Table: band gap, Poisson's ratio and Young's modulus for crystals that contain silicon

Below are calculated band gap, Poisson's ratio and Young's modulus for 12 crystals that contain silicon. The method throughout is r2SCAN+D3(BJ)-ATM, and the code is the unnamed code.

| crystal | structure | band gap (eV) | Poisson's ratio | Young's modulus (GPa) |
|---|---|---|---|---|
| SiO2 | rutile | 6.60 | 0.208 | 553 |
| HfSi3O8 | P2/m | 2.28 | 0.245 | 444 |
| ZrSi3O8 | P2/m | 1.75 | 0.248 | 429 |
| Si3SnO8 | Immm | 4.63 | 0.254 | 410 |
| LaTaSiGeO8 | I-4m2 | 3.61 | 0.330 | 207 |
| LaTaSi2O8 | I-4m2 | 3.44 | 0.337 | 197 |
| SiSn | wurtzite | 0.46 | 0.232 | 104 |
| SiSn | Pmm2 | 0.00 | 0.251 | 93 |
| TiSiO4 | F-43m | 4.60 | 0.396 | 76 |
| SiSn | rock salt | 0.00 | 0.334 | 76 |
| SiSn | NiAs type | 0.00 | 0.324 | 75 |
| SnSiO4 | F-43m | 3.78 | 0.404 | 68 |

The Young's modulus and the Poisson's ratio mostly move in opposite directions here, with a few crystals out of step. An exception to watch for is Si3SnO8. Its Young's modulus of 410 GPa is above the 104 GPa of SiSn (wurtzite), and still its Poisson's ratio (0.254) is higher than that of SiSn (wurtzite) (0.232). The Poisson's ratio ranges from 0.208 for SiO2 up to 0.404 for SnSiO4.